This table shows the volume per atom and density of 12 crystals of three elements. None of the values is measured: all were calculated in MACE with MACE-MPA-0+D3(BJ).

```
crystal	volume per atom (Å³)	density (g/cm³)
ScBN2 (Pmn2_1)	8.766	4.0
Mg3ZnO4 (P4/mmm)	9.508	4.4
HfTiO4 (P4/nbm)	10.395	7.7
ZrTiO4 (P4/nbm)	10.735	5.2
ScInN2 (I4_1/amd)	11.935	6.5
ScInN2 (P4/mmm)	11.952	6.5
LuTaO4 (Cmmm)	12.750	9.1
La2MgO4 (I4/mmm)	13.443	6.5
WMoSe4 (P-3m1)	20.482	8.0
CaAgAs (P-62m)	20.796	5.9
AlInP2 (F-43m)	22.931	3.7
In2HgTe4 (I-4)	34.813	6.4
```

Of all the crystals listed, LuTaO4 has the highest density, at 9.1 g/cm³. The lowest density belongs to AlInP2, at 3.7 g/cm³. For these crystals the volume per atom does not follow the density in any clear way. A useful relation here is that the density is the mean atomic mass divided by the volume per atom, where mass in u divided by volume in Å³, times 1.6605, gives g/cm³.